For 14 crystals of space group Pmm2 I calculated the minimum optical phonon frequency, shear modulus and longitudinal speed of sound with MACE-MPA-0, running the calculations in MACE 0.3.16. The results are in the table that follows.

<table>
<tr><th>crystal</th><th>min. optical phonon at Γ (cm⁻¹)</th><th>shear modulus (GPa)</th><th>longitudinal speed of sound (km/s)</th></tr>
<tr><td>TaMoN2</td><td>144</td><td>158.01</td><td>7.2</td></tr>
<tr><td>Fe2Co3Ni2Pd</td><td>120</td><td>85.52</td><td>5.8</td></tr>
<tr><td>Nb7MoN8</td><td>95</td><td>144.79</td><td>7.7</td></tr>
<tr><td>AlCuRh2</td><td>92</td><td>72.36</td><td>5.6</td></tr>
<tr><td>TaNbC2</td><td>85</td><td>87.63</td><td>6.4</td></tr>
<tr><td>Co2AgIr</td><td>84</td><td>62.15</td><td>4.3</td></tr>
<tr><td>Al4Ni2RhIr</td><td>81</td><td>78.51</td><td>6.0</td></tr>
<tr><td>ZrTiCr2N4</td><td>72</td><td>90.02</td><td>7.2</td></tr>
<tr><td>Co2AgSn</td><td>62</td><td>32.63</td><td>3.9</td></tr>
<tr><td>TaNb3Sb4</td><td>59</td><td>67.82</td><td>5.1</td></tr>
<tr><td>Ti2AgPd</td><td>58</td><td>23.97</td><td>4.5</td></tr>
<tr><td>Ca2TiSnO6</td><td>55</td><td>35.07</td><td>5.8</td></tr>
<tr><td>InCuSeS</td><td>55</td><td>20.58</td><td>4.1</td></tr>
<tr><td>SrSn2PbO6</td><td>51</td><td>71.65</td><td>5.4</td></tr>
</table>

I find the highest minimum optical phonon frequency for TaMoN2, 144 cm⁻¹, and the lowest for SrSn2PbO6, 51 cm⁻¹. On the whole, the shear modulus is higher where the minimum optical phonon frequency is higher, though not in every case. The tendency does not hold for AlCuRh2 and ZrTiCr2N4. The minimum optical phonon frequency of AlCuRh2 is 92 cm⁻¹ and that of ZrTiCr2N4 is 72 cm⁻¹, but the shear modulus of AlCuRh2, 72.36 GPa, is lower than the 90.02 GPa of ZrTiCr2N4. The mean minimum optical phonon frequency is 104 cm⁻¹ for the 3 crystals that contain nitrogen and 73 cm⁻¹ for all other crystals here.

Not all of these crystals are known to be makeable, and calculations of this kind cannot settle that. Some exist only on paper.